## Calculated density, mean nearest-neighbour distance, maximum atomic spin moment and formation energy of crystals that contain nickel

For 6 crystals that contain nickel, the table gives the density, mean nearest-neighbour distance, maximum atomic spin moment and formation energy as we calculate them with MS1, using VASP 6.6.1.

| crystal | structure | density (g/cm³) | mean nearest-neighbour distance (Å) | max. spin moment of an atom (μB) | formation energy (eV/atom) |
|---|---|---|---|---|---|
| CoNi | P4/mmm | 9.25 | 2.42 | 1.9 | −0.07 |
| CoNi | R-3m | 9.34 | 2.44 | 1.8 | 0.00 |
| CoNi | CsCl type | 8.84 | 2.43 | 2.0 | 0.00 |
| Fe2CoNi4Pd | P4/mmm | 9.33 | 2.50 | 3.1 | −0.12 |
| FeCoNi2 | P4/mmm | 8.93 | 2.47 | 2.9 | −0.15 |
| FeNi2Pd | P4/mmm | 9.68 | 2.57 | 3.3 | −0.12 |

Sorting the rows by formation energy shows that the maximum atomic spin moment mostly drops along the way, so a higher formation energy tends to mean a smaller maximum atomic spin moment. FeNi2Pd and FeCoNi2 go against this tendency: FeNi2Pd has the higher formation energy (−0.12 eV/atom against −0.15 eV/atom), yet its maximum atomic spin moment is larger, 3.3 μB against 2.9 μB. Among the crystals that contain iron, 3 in all, the mean formation energy is −0.13 eV/atom. For the rest it is −0.02 eV/atom.